Computed band gap and volume per atom for a set of crystals with the zinc-blende structure

We calculate the band gap and volume per atom of 7 crystals with the zinc-blende structure with SCAN, using GPAW, and collect the results in the table below. You do not need a calculation for the mean atomic mass, since the formula already gives it.

| crystal | mean atomic mass (u) | band gap (eV) | volume per atom (Å³) |
|---|---|---|---|
| InAs | 94.87 | 0.00 | 28.14 |
| InSb | 118.29 | 0.00 | 34.35 |
| CdO | 64.20 | 0.00 | 16.18 |
| InP | 72.90 | 0.99 | 25.44 |
| AlSb | 74.37 | 1.41 | 29.12 |
| MgO | 20.15 | 4.32 | 11.85 |
| InN | 64.41 | 0.00 | 15.48 |

- In general, a larger volume per atom goes with a higher mean atomic mass in this table.
- Compare CdO and InN: the volume per atom is 16.18 Å³ for CdO and 15.48 Å³ for InN, while the mean atomic mass is 64.20 u and 64.41 u. So CdO has the larger volume per atom but a lower mean atomic mass.
- The series InN 15.48 Å³, InP 25.44 Å³, InAs 28.14 Å³, InSb 34.35 Å³ replaces one element by the next one down its group. The volume per atom grows at each step.
- The volume per atom ranges from 11.85 Å³ for MgO up to 34.35 Å³ for InSb.